For 8 crystals that contain bismuth, the mean nearest-neighbour distance, formation energy and effective electron mass given below were calculated with AM05 using SIESTA.

| crystal | mean nearest-neighbour distance (Å) | formation energy (eV/atom) | electron mass (mₑ) |
|---|---|---|---|
| NaBiTeSe (P3m1) | 2.907 | -0.4568 | 0.3 |
| ScAlBi2O6 (P-6m2) | 2.056 | -2.1819 | 0.3 |
| Li2BiSbO6 (R3) | 2.067 | -1.3387 | 0.4 |
| NaBiTe2 (I4_1/amd) | 3.133 | -0.4928 | 0.1 |
| AgBiO2 (C2/m) | 2.098 | -0.6895 | 0.4 |
| Tl2BiAsCl8 (Immm) | 2.653 | -0.9122 | 0.5 |
| Li2BiAsO6 (R3) | 1.954 | -1.2954 | 0.5 |
| Li2BiPO6 (R3) | 1.850 | -1.5822 | 0.5 |

The formation energy and the mean nearest-neighbour distance tend to rise together: a higher formation energy usually means a larger mean nearest-neighbour distance. The tendency does not hold for NaBiTeSe and NaBiTe2. Although NaBiTeSe has the higher formation energy, -0.4568 eV/atom compared with -0.4928 eV/atom, its mean nearest-neighbour distance of 2.907 Å is smaller than the 3.133 Å of NaBiTe2. The mean nearest-neighbour distance ranges from 1.850 Å for Li2BiPO6 to 3.133 Å for NaBiTe2. One element descends its group in the series Li2BiPO6 1.850 Å, Li2BiAsO6 1.954 Å, Li2BiSbO6 2.067 Å, and the mean nearest-neighbour distance becomes larger at each step.